Computed volume per atom, formation energy and density of crystals of space group Cmmm

Below are the volume per atom, formation energy and density of 13 crystals of space group Cmmm. None of these numbers are measured. They come from PET-MAD-S 1.6 calculations done in UPET 0.3.1.

| crystal | volume per atom (Å³) | formation energy (eV/atom) | density (g/cm³) |
|---|---|---|---|
| W2Mo | 15.87 | −0.006 | 16.173 |
| Ti3TaW4 | 16.47 | −0.031 | 13.354 |
| Ag3Au | 17.65 | 0.008 | 12.245 |
| InCd | 23.81 | 0.020 | 7.924 |
| TaBiSe4 | 28.05 | −0.434 | 6.963 |
| ZnCd3Te4 | 27.51 | −0.373 | 6.889 |
| NbAsF | 17.18 | −1.251 | 6.020 |
| TiAl6W | 15.12 | −0.349 | 5.404 |
| ZnCdF4 | 13.33 | −2.528 | 5.269 |
| Mg6Te5Se | 25.45 | −1.056 | 4.692 |
| YScAl2N4 | 10.97 | −1.443 | 4.613 |
| MgZnF4 | 11.18 | −3.237 | 4.101 |
| RbKAl2F8 | 13.35 | −3.666 | 3.425 |

Looking at the formation energy, the range runs from −3.666 eV/atom for RbKAl2F8 up to 0.020 eV/atom for InCd. Crystals with a higher formation energy tend to have a higher density as well, though this is a tendency rather than a strict rule. The trend does not hold everywhere. InCd has a higher formation energy than W2Mo (0.020 eV/atom vs. −0.006 eV/atom), and still its density (7.924 g/cm³) is lower than that of W2Mo (16.173 g/cm³).